The table holds calculated work function and mean nearest-neighbour distance of 19 films with (110) faces that contain oxygen. Method: PBEsol. Program: unnamed code.

| crystal | crystal structure | film | work function (eV) | mean nearest-neighbour distance (Å) |
|---|---|---|---|---|
| Ag2O3(110) | Fdd2 | 8.1 Å | 5.51 | 1.87 |
| RuO2(110) | Pa-3 | 5.1 Å | 4.85 | 1.88 |
| NbVO4(110) | I4_1md | 7.0 Å | 5.27 | 1.88 |
| Zn2CuPbO4(110) | – | 8 Å, Pb at the surface | 4.54 | 1.90 |
| V4SeO7(110) | – | 13 Å, Se at the surface | 5.13 | 1.91 |
| Ti9S4O14(110) | – | 12 Å, S at the surface | 4.99 | 1.94 |
| Ti9Se4O14(110) | – | 12 Å, Se at the surface | 4.39 | 1.96 |
| Cu4SeO(110) | P-43m | 9.9 Å | 5.12 | 1.97 |
| AuO(110) | P2_1/c | 14.0 Å | 6.32 | 2.00 |
| NbRuO2(110) | – | 8 Å, Ru at the surface | 4.95 | 2.02 |
| W3SeO5(110) | – | 10 Å, Se at the surface | 4.56 | 2.02 |
| NbSbO2(110) | – | 8 Å, Sb at the surface | 3.40 | 2.05 |
| MoO2(110) | fluorite | 8.7 Å | 3.85 | 2.06 |
| NbWO2(110) | – | 8 Å, W at the surface | 4.50 | 2.07 |
| ZnCdO2(110) | P4/mmm | 4.5 Å | 4.74 | 2.13 |
| EuO(110) | rock salt | 3.5 Å | 2.29 | 2.22 |
| Ge3Se5O(110) | – | 7 Å, O at the surface | 4.86 | 2.24 |
| Eu3Y2O5(110) | – | 9 Å, Y at the surface | 3.31 | 2.35 |
| LaBiTe2O(110) | P4/nmm | 6.4 Å | 3.52 | 2.68 |

Crystals with a larger mean nearest-neighbour distance mostly have a smaller work function. Compare AuO(110) and RuO2(110). For AuO(110), the mean nearest-neighbour distance is 2.00 Å, for RuO2(110) it is 1.88 Å. So the mean nearest-neighbour distance of AuO(110) is larger. But the work function of AuO(110), 6.32 eV, is larger than that of RuO2(110), 4.85 eV.

Ge3Se5O(110) and Ti9Se4O14(110) likewise do not follow the tendency. For Ge3Se5O(110), the mean nearest-neighbour distance is 2.24 Å. For Ti9Se4O14(110), it is 1.96 Å. The work function is 4.86 eV for Ge3Se5O(110) and 4.39 eV for Ti9Se4O14(110). So Ge3Se5O(110) has the larger mean nearest-neighbour distance, but its work function is larger. The work function is largest for AuO(110) (6.32 eV) and smallest for EuO(110) (2.29 eV).